**Calculated gap between filled and empty levels and change in volume per atom for copper-doped crystals**

Table of gap between filled and empty levels and change in volume per atom for 10 copper-doped crystals. The calculations were done in the unnamed plane-wave code with r2SCAN.

```
crystal    crystal structure                      defect  gap between filled and empty levels (eV)  change in volume (%)
GeO2                P4_12_12  Cu-doped, cell of 24 atoms                                      0.73                  −0.6
CaZnO2                  P3m1  Cu-doped, cell of 48 atoms                                      0.00                  −1.8
MgCd2Se3              Cmc2_1  Cu-doped, cell of 24 atoms                                      0.00                  −2.0
ZnGeP2                 I-42d  Cu-doped, cell of 40 atoms                                      0.00                  −0.7
MgZnSn2O6                 R3  Cu-doped, cell of 40 atoms                                      0.00                  −0.1
BaNiO2                  Cmcm  Cu-doped, cell of 32 atoms                                      0.41                   0.3
Ag2S3                   Fdd2  Cu-doped, cell of 30 atoms                                      1.37                  −6.1
MgGeO3                   R-3  Cu-doped, cell of 40 atoms                                      0.00                   0.1
AlAgO2              P6_3/mmc  Cu-doped, cell of 32 atoms                                      1.62                  −1.3
KZnF3       cubic perovskite  Cu-doped, cell of 40 atoms                                      0.00                  −0.3
```

In this table, change in volume per atom and gap between filled and empty levels don't show any clear relation.